# Computed electron affinity and band gap for single layers that contain sulfur

All values in the table were calculated with PBEsol using GPAW. They cover the electron affinity and band gap of 15 single layers that contain sulfur.

| crystal | electron affinity (eV) | band gap (eV) |
|---|---|---|
| ZrHfSn2S8 | 6.3 | 0.23 |
| HfSn3Se3S5 | 5.8 | 0.37 |
| Hf2SnSe3S3 | 5.5 | 0.43 |
| Zr2Hf2Se5S3 | 5.2 | 0.50 |
| HfSn3Se2S6 | 5.9 | 0.52 |
| Bi6Sb2Se11S | 5.1 | 0.67 |
| Bi4Sb2Te2S7 | 5.1 | 0.93 |
| GeSnS4 | 5.5 | 0.94 |
| Sc2TeSeS | 4.7 | 0.94 |
| Pb4SeS3 | 3.0 | 1.40 |
| AlIn5TeSe3S2 | 4.3 | 1.45 |
| W3Se4S2 | 3.6 | 1.71 |
| InSiS3 | 4.3 | 1.99 |
| Al4Ga2Se5S | 3.9 | 2.08 |
| Li3Ga2InS6 | 4.5 | 2.40 |

Of all entries, the electron affinity is largest for ZrHfSn2S8, at 6.3 eV, and smallest for Pb4SeS3, at 3.0 eV. Where the band gap is larger, the electron affinity is usually smaller. Li3Ga2InS6 and Pb4SeS3 do not follow this: Li3Ga2InS6 has the larger band gap (2.40 eV against 1.40 eV), but its electron affinity is larger (4.5 eV against 3.0 eV). Averaged over the 5 crystals that contain tin, the electron affinity is 5.8 eV, against 4.4 eV for the rest.